Calculations with r2SCAN in the unnamed plane-wave code supply the density and volume per atom of the 11 crystals of space group Amm2 shown below.

<table>
<tr><th>crystal</th><th>density (g/cm³)</th><th>volume per atom (Å³)</th></tr>
<tr><td>ZnCd5O6</td><td>6.834</td><td>14.6</td></tr>
<tr><td>Ba2TiPbO6</td><td>7.119</td><td>14.6</td></tr>
<tr><td>NaScBi2Sb2</td><td>7.184</td><td>28.1</td></tr>
<tr><td>TaWMo2N4</td><td>12.361</td><td>10.3</td></tr>
<tr><td>BaSrHf2O6</td><td>7.890</td><td>14.3</td></tr>
<tr><td>GeP2H5CI3</td><td>2.854</td><td>25.8</td></tr>
<tr><td>CaTi2PbSeO5</td><td>5.367</td><td>15.5</td></tr>
<tr><td>CsSeN</td><td>4.419</td><td>28.3</td></tr>
<tr><td>Ga3AlAs4</td><td>4.881</td><td>22.8</td></tr>
<tr><td>Mg5Zn2Al</td><td>3.066</td><td>18.9</td></tr>
<tr><td>NbAlPb2O6</td><td>8.497</td><td>12.3</td></tr>
</table>

A tendency is apparent: the density is mostly lower in those crystals where the volume per atom is larger. The tendency does not hold for NaScBi2Sb2 and CaTi2PbSeO5. With a volume per atom of 28.1 Å³, NaScBi2Sb2 lies above CaTi2PbSeO5 at 15.5 Å³, yet the density of NaScBi2Sb2 is higher, with 7.184 g/cm³ against 5.367 g/cm³.

The mean atomic mass of NaScBi2Sb2 is 122 u, while that of CaTi2PbSeO5 is 50 u. This difference accounts for the higher density of NaScBi2Sb2, even though its volume per atom is larger. Another departure concerns CsSeN and GeP2H5CI3. Although CsSeN possesses the larger volume per atom of the two, 28.3 Å³ as opposed to 25.8 Å³, its density of 4.419 g/cm³ is higher than that of GeP2H5CI3, which is 2.854 g/cm³. Although CsSeN has the larger volume per atom, it is the denser of the two, because its atoms are heavier on average: 75 u against 44 u for GeP2H5CI3. The highest density in the table belongs to TaWMo2N4 (12.361 g/cm³). The lowest is that of GeP2H5CI3 (2.854 g/cm³).

Some of these crystals exist only on paper, and calculations of this type do not indicate whether all of them can be produced.